Films that contain silicon compared by work function and density of states near the Fermi level

Below are the work function and density of states near the Fermi level of 15 films that contain silicon. The values are results of PBE calculations carried out with CP2K. Before the calculations, the structures were relaxed using PBEsol.

\begin{tabular}{lrrrr}
\hline
crystal & crystal structure & film & work function (eV) & DOS within 0.2 eV of the Fermi level (states/eV per atom) \\
\hline
Ni2PdSi3(001) & – & 8 Å, Pd at the surface & 4.56 & 0.411 \\
LaRhSi3(100) & I4mm & 6.4 Å & 3.98 & 0.399 \\
NbWSi4(100) & C2/m & 8.0 Å & 4.37 & 0.597 \\
ZrTiSi4(010) & Amm2 & 7.2 Å & 4.40 & 0.626 \\
Si2GeC(11-20) & P3m1 & 5.2 Å & 4.70 & 0.254 \\
W2Si3Ge(010) & Cmmm & 11.9 Å & 4.43 & 0.457 \\
WMoSi4(100) & C2/m & 15.6 Å & 4.59 & 0.289 \\
ZrRuSi2(010) & Pmc2\_1 & 7.1 Å & 2.92 & 0.803 \\
Pd2SiGe(100) & Pmn2\_1 & 5.2 Å & 4.54 & 0.395 \\
Hf2SiC(100) & Pmn2\_1 & 4.8 Å & 3.58 & 0.770 \\
AlIr2Si2(10-10) & P-3m1 & 10.7 Å & 5.00 & 0.379 \\
TiSiGe(010) & Fdd2 & 6.5 Å & 3.88 & 0.963 \\
W3Si4Ge2(010) & Fmm2 & 6.9 Å & 4.29 & 0.703 \\
CoNiSi(010) & Pnma & 3.6 Å & 4.49 & 1.431 \\
NiPtSi2(010) & Pmc2\_1 & 17.3 Å & 4.81 & 0.425 \\
\hline
\end{tabular}

CoNiSi(010) has the highest density of states near the Fermi level (1.431 states/eV per atom) and Si2GeC(11-20) the lowest (0.254 states/eV per atom). The work function and the density of states near the Fermi level tend to change in opposite directions: crystals with a larger work function mostly have a lower density of states near the Fermi level.

CoNiSi(010) has a larger work function than LaRhSi3(100) (4.49 eV against 3.98 eV), but its density of states near the Fermi level is higher (1.431 states/eV per atom against 0.399 states/eV per atom). NiPtSi2(010) and Pd2SiGe(100) form another exception. Although NiPtSi2(010) has a larger work function than Pd2SiGe(100) (4.81 eV and 4.54 eV), the density of states near the Fermi level of NiPtSi2(010) (0.425 states/eV per atom) is higher than that of Pd2SiGe(100) (0.395 states/eV per atom). Although Pd2SiGe(100) and CoNiSi(010) are close in work function, at 4.54 eV and 4.49 eV, their density of states near the Fermi level values of 0.395 states/eV per atom and 1.431 states/eV per atom are clearly different.